Minimum direct gap and electron affinity of films that contain aluminium

Table of minimum direct gap and electron affinity, calculated with LDA in VASP 6.6.1, covering 12 films that contain aluminium. Geometries: taken from a prior relaxation with PBEsol.

| crystal | crystal structure | film | minimum direct gap (eV) | electron affinity (eV) |
|---|---|---|---|---|
| AlGaInAs3(11-20) | P3m1 | 6.2 Å | 0.6 | 5.01 |
| AlBSbAs(11-20) | P3m1 | 3.8 Å | 0.7 | 4.55 |
| VAlC2(11-20) | R3m | 9.8 Å | 0.8 | 4.14 |
| Al2AsP(100) | Pmn2_1 | 7.9 Å | 1.2 | 4.58 |
| Al4SbAs2P(010) | Cm | 8.1 Å | 1.2 | 4.51 |
| AlInSbAs(11-20) | R3m | 4.3 Å | 1.5 | 3.92 |
| ScAl2InN4(11-20) | P3m1 | 6.6 Å | 1.5 | 3.65 |
| Al2In3As5(100) | Imm2 | 4.2 Å | 1.6 | 3.97 |
| AlCuO2(11-20) | P6_3/mmc | 7.1 Å | 1.6 | 3.50 |
| AlInP2(11-20) | R3m | 8.0 Å | 1.7 | 4.36 |
| Al2CS(11-20) | R3m | 3.4 Å | 1.7 | 3.29 |
| GaAlN2(11-20) | P3m1 | 7.9 Å | 2.1 | 3.89 |

Of all entries, AlGaInAs3(11-20) shows the largest electron affinity (5.01 eV) and Al2CS(11-20) the smallest (3.29 eV). Where the minimum direct gap is larger, the electron affinity tends to be smaller.

The trend fails for AlInP2(11-20) and ScAl2InN4(11-20). Although the minimum direct gap of AlInP2(11-20) is larger (1.7 eV, against 1.5 eV), its electron affinity is larger, at 4.36 eV against 3.65 eV. Averaged over the 6 crystals that contain arsenic, the electron affinity is 4.42 eV. The remaining crystals average 3.81 eV.